Calculations with PW91, performed in VASP, provide the density, minimum direct gap and volume per atom of the 14 crystals of two elements gathered in the following table. The mean atomic mass listed in the table follows from the formula alone and was not computed.

| crystal | structure | density (g/cm³) | minimum direct gap (eV) | volume per atom (Å³) | mean atomic mass (u) |
|---|---|---|---|---|---|
| SrTe | rock salt | 4.71 | 2.5 | 37.92 | 107.61 |
| Cu2O | Pn-3m | 5.96 | 0.5 | 13.30 | 47.70 |
| HfO2 | fluorite | 10.72 | 3.8 | 10.87 | 70.16 |
| AlAs | wurtzite | 3.60 | 1.7 | 23.52 | 50.95 |
| TiGe | zinc blende | 4.00 | 0.2 | 25.01 | 60.25 |
| GaP | zinc blende | 4.01 | 1.6 | 20.84 | 50.35 |
| LiF | rock salt | 2.58 | 8.9 | 8.36 | 12.97 |
| Ge3N4 | Fd-3m | 6.23 | 1.7 | 10.43 | 39.13 |
| PbSe | rock salt | 7.95 | 0.4 | 29.89 | 143.09 |
| SiC | P6_3mc | 3.17 | 3.4 | 10.50 | 20.05 |
| SiGe | Pmma | 3.78 | 0.6 | 22.11 | 50.36 |
| GeTe | R3m | 5.89 | 0.8 | 28.22 | 100.11 |
| AlN | NiAs type | 3.95 | 4.9 | 8.61 | 20.49 |
| GaN | wurtzite | 5.92 | 1.7 | 11.75 | 41.87 |

In most cases, a crystal with a higher mean atomic mass than another also has a larger volume per atom. Among the departures from this tendency is HfO2. Its mean atomic mass of 70.16 u exceeds the 50.35 u of GaP, whereas its volume per atom (10.87 Å³) is smaller than the 20.84 Å³ found for GaP.

In terms of volume per atom, the table spans from LiF, at 8.36 Å³, up to SrTe, at 37.92 Å³. If we separate the 3 crystals that contain nitrogen from the rest, their mean volume per atom is 10.26 Å³, against 20.96 Å³ for the others.